## Distance to the site's neighbours and change in volume per atom computed for point defects in crystals that contain oxygen

The distance to the site's neighbours and change in volume per atom given here for 15 point defects in crystals that contain oxygen are results of HSE12 calculations carried out with the unnamed plane-wave code.

```
crystal,crystal structure,defect,mean distance to neighbours (Å),change in volume (%)
BaGeB2O6,R-3,25% Al,1.7573,4.1
GaCuO2,Pna2_1,"Al-doped, cell of 32 atoms",1.7639,-0.7
V2O5,C2/c,10% N,1.8450,1.5
MgCu2O3,Pmmn,"C-doped, cell of 48 atoms",1.9801,0.4
Ga2O3,C2/m,"Fe-doped, cell of 40 atoms",2.0257,0.4
Zr3TiO8,P-43m,"Bi-doped, cell of 48 atoms",2.0792,1.9
LaCuO2,R-3m,12.5% Cd,2.1261,1.6
Nb4O5,P4_2/nmc,"F-doped, cell of 36 atoms",2.2918,0.7
ZnO,rock salt,"Se-doped, cell of 54 atoms",2.3610,3.4
Ca2Ta2O7,Fd-3m,"P-doped, cell of 44 atoms",2.3813,3.1
Ba6NO3F2,C2/m,"La-doped, cell of 36 atoms",2.5724,-1.3
Zn2BiSbO6,R-3,"Se-doped, cell of 30 atoms",2.6062,8.7
La3GaO,Pm-3m,"S-doped, cell of 35 atoms",2.6819,3.7
BaMoO3,cubic perovskite,12.5% K,2.8241,-1.1
Ca3SnO,Pm-3m,"Si-doped, cell of 40 atoms",3.3646,-1.0
```

Sorting by the distance to the site's neighbours does not bring the change in volume per atom into any recognisable order. A similar distance to the site's neighbours does not imply a similar change in volume per atom: BaGeB2O6 with 25% Al and Al-doped GaCuO2 have 1.7573 Å and 1.7639 Å but 4.1 % and -0.7 %. A distance to the site's neighbours of 3.3646 Å is calculated for Si-doped Ca3SnO, the largest value in the table. The smallest, 1.7573 Å, belongs to BaGeB2O6 with 25% Al. The 3 crystals that contain copper have a mean distance to the site's neighbours of 1.9567 Å, the others one of 2.3992 Å.